The calculations cover 8 crystals that contain magnesium. They were run with PBE+D3 in CP2K. The table collects the resulting mean nearest-neighbour distance, minimum direct gap and effective electron mass. The mean atomic mass is not a calculated result. It follows directly from the formula.

| crystal | structure | mean atomic mass (u) | mean nearest-neighbour distance (Å) | minimum direct gap (eV) | electron mass (mₑ) |
|---|---|---|---|---|---|
| MgZn3O4 | Cm | 35.56 | 1.99 | 1.244 | 0.20 |
| MgZnTe2 | P-4m2 | 86.22 | 2.70 | 1.500 | 0.12 |
| MgAl2N2 | R-3m | 21.26 | 2.01 | 1.678 | 0.30 |
| MgZnSn2O6 | R3 | 42.31 | 2.06 | 1.776 | 0.21 |
| MgZnBr4 | Cmmm | 68.22 | 2.62 | 1.883 | 0.24 |
| MgGeO3 | Pnma | 28.99 | 1.95 | 2.537 | 0.35 |
| MgGeN2 | Pna2_1 | 31.24 | 1.93 | 2.635 | 0.24 |
| MgZnCl4 | C2/m | 38.58 | 2.49 | 4.424 | 0.47 |

MgZnCl4 has the largest effective electron mass here, 0.47 mₑ. MgZnTe2 has the smallest, 0.12 mₑ. Crystals with a larger effective electron mass mostly have a larger minimum direct gap as well. This is a tendency, not a strict rule. An exception appears with MgAl2N2 and MgZnBr4. Of the two, MgAl2N2 has the larger effective electron mass: 0.30 mₑ versus 0.24 mₑ. Its minimum direct gap, however, is smaller: 1.678 eV versus 1.883 eV.